We consider 9 crystals that contain silicon. Their volume per atom and elastic constant C33, given in the table, are results of PET-OMAD-S calculations carried out in UPET.

| crystal | volume per atom (Å³) | C33 (GPa) |
|---|---|---|
| CaSiBN (P4/nmm) | 12.5 | 267.12 |
| HfCo2Si2 (I4/mmm) | 13.0 | 323.48 |
| Si7Ge3 (R3m) | 20.8 | 157.92 |
| Tl2PdSi2 (P-3m1) | 21.4 | 99.47 |
| TaSi5Ge6 (P-4m2) | 21.8 | 125.24 |
| Si2Ge2Sn (R3m) | 23.5 | 121.38 |
| SiSnS4 (I-4) | 24.8 | 32.87 |
| SiSn (P6_3/mmc) | 26.8 | 109.72 |
| La2Sc2Si3 (P-6m2) | 28.0 | 96.56 |

Among these crystals, HfCo2Si2 has the highest elastic constant C33 and SiSnS4 the lowest. A larger volume per atom is generally accompanied by a lower elastic constant C33 in this table. One exception is Si2Ge2Sn. Its volume per atom of 23.5 Å³ exceeds the 21.4 Å³ of Tl2PdSi2, while its elastic constant C33, at 121.38 GPa, is higher than that of Tl2PdSi2, at 99.47 GPa. If we separate the 3 crystals that contain tin from the rest, we find a mean elastic constant C33 of 87.99 GPa for them and of 178.30 GPa for the others.